# Data set on crystals of three elements: effective electron mass, effective hole mass and minimum direct gap

The table below lists the effective electron mass, effective hole mass and minimum direct gap of 11 crystals of three elements, as calculated with WC in PySCF 2.15.1. The geometries were taken from an earlier relaxation with r2SCAN. The mean atomic mass listed for each crystal is fixed by its formula rather than computed.

| crystal | electron mass (mₑ) | mean atomic mass (u) | hole mass (mₑ) | minimum direct gap (eV) |
|---|---|---|---|---|
| GaAlSb2 (P3m1) | 0.04 | 85.1 | 0.077 | 0.3 |
| ZnHgS2 (P6_3mc) | 0.05 | 82.5 | 0.132 | 0.3 |
| GaAlP2 (P3m1) | 0.36 | 39.7 | 0.285 | 1.7 |
| Al3SbAs2 (P3m1) | 0.19 | 58.8 | 0.314 | 0.3 |
| B2PN (P3m1) | 0.40 | 16.7 | 0.329 | 1.0 |
| InBN2 (P3m1) | 0.18 | 38.4 | 0.379 | 0.9 |
| HfSnO3 (cubic perovskite) | 0.24 | 69.0 | 0.379 | 1.7 |
| HfPbO3 (cubic perovskite) | 0.25 | 86.7 | 0.448 | 2.4 |
| HfSnO3 (R3m) | 0.38 | 69.0 | 0.851 | 2.6 |
| CsZnCl3 (cubic perovskite) | 0.20 | 60.9 | 1.207 | 1.4 |
| HfGeO3 (R3m) | 0.62 | 59.8 | 1.414 | 3.6 |

Of the crystals listed, HfGeO3 has the largest effective electron mass, 0.62 mₑ, and GaAlSb2 has the smallest effective electron mass, 0.04 mₑ. A broad positive relation between minimum direct gap and effective electron mass is observed: a larger minimum direct gap mostly goes with a larger effective electron mass. A counterexample is HfPbO3, whose minimum direct gap (2.4 eV) is larger than that of B2PN (1.0 eV) but whose effective electron mass (0.25 mₑ) is smaller than the value for B2PN (0.40 mₑ).